**Results for crystals that contain germanium: Young's modulus, density and bulk modulus**

Each row gives Young's modulus, density and bulk modulus for one of 6 crystals that contain germanium. The values come from PBEsol calculations in VASP.

<table>
<tr><th>crystal</th><th>structure</th><th>Young's modulus (GPa)</th><th>density (g/cm³)</th><th>bulk modulus (GPa)</th></tr>
<tr><td>GeO2</td><td>P4_2/mnm</td><td>335</td><td>6.1</td><td>230.60</td></tr>
<tr><td>Mn6ZnGeC2</td><td>P4/mmm</td><td>267</td><td>7.6</td><td>204.41</td></tr>
<tr><td>MgGeN2</td><td>R3m</td><td>180</td><td>4.3</td><td>139.49</td></tr>
<tr><td>YAlGe</td><td>I4_1md</td><td>128</td><td>5.1</td><td>86.21</td></tr>
<tr><td>Li2Al2SiGe</td><td>P-4m2</td><td>123</td><td>2.7</td><td>63.25</td></tr>
<tr><td>Cd4SiGeO8</td><td>P3m1</td><td>76</td><td>5.9</td><td>107.96</td></tr>
</table>

Of all crystals listed, Mn6ZnGeC2 has the highest density (7.6 g/cm³) and Li2Al2SiGe the lowest (2.7 g/cm³). In most cases, the crystal with the higher bulk modulus also has the higher density. Compare GeO2 with Mn6ZnGeC2. The bulk modulus is 230.60 GPa for GeO2 and 204.41 GPa for Mn6ZnGeC2. The density is 6.1 g/cm³ for GeO2 and 7.6 g/cm³ for Mn6ZnGeC2, so GeO2 has the lower density despite its higher bulk modulus.